Crystals that contain arsenic, calculated maximum atomic spin moment and density of states near the Fermi level

Calculated values of maximum atomic spin moment and density of states near the Fermi level for 13 crystals that contain arsenic follow. Method: PBE. Program: VASP. Structures had been relaxed with PBEsol before these calculations.

```
crystal                max. spin moment of an atom (μB)  DOS within 0.2 eV of the Fermi level (states/eV per atom)
Ni8AsC (P4/mmm)                                    0.69                                                        1.4
V3As2Se3 (P-62m)                                   1.17                                                        0.7
RbSrFe4As4 (C2/m)                                  1.32                                                        0.8
CsSrFe4As4 (C2/m)                                  1.40                                                        0.8
MnAs (Pnma)                                        1.74                                                        0.6
CrFeAsP (P3m1)                                     2.18                                                        0.6
KMnIrAs2 (I-4m2)                                   2.38                                                        0.3
LuCrAsS (P4/nmm)                                   2.84                                                        0.3
YCrAsS (P4/nmm)                                    2.90                                                        0.3
MnRuAs (P-62m)                                     3.53                                                        0.5
MnPtAs (half-Heusler)                              3.75                                                        0.3
Ba2Mn3As2O2 (I-4m2)                                3.88                                                        0.4
CaMnAsBr (Pmm2)                                    4.26                                                        0.2
```

The highest density of states near the Fermi level belongs to Ni8AsC (1.4 states/eV per atom), the lowest density of states near the Fermi level to CaMnAsBr (0.2 states/eV per atom). Where the maximum atomic spin moment is larger, the density of states near the Fermi level is mostly lower. The tendency fails for MnRuAs compared with KMnIrAs2: maximum atomic spin moment 3.53 μB against 2.38 μB, yet density of states near the Fermi level 0.5 states/eV per atom against 0.3 states/eV per atom, so its density of states near the Fermi level is higher despite its larger maximum atomic spin moment. Mean density of states near the Fermi level: 0.4 states/eV per atom for the 6 crystals that contain manganese, 0.7 states/eV per atom for the rest.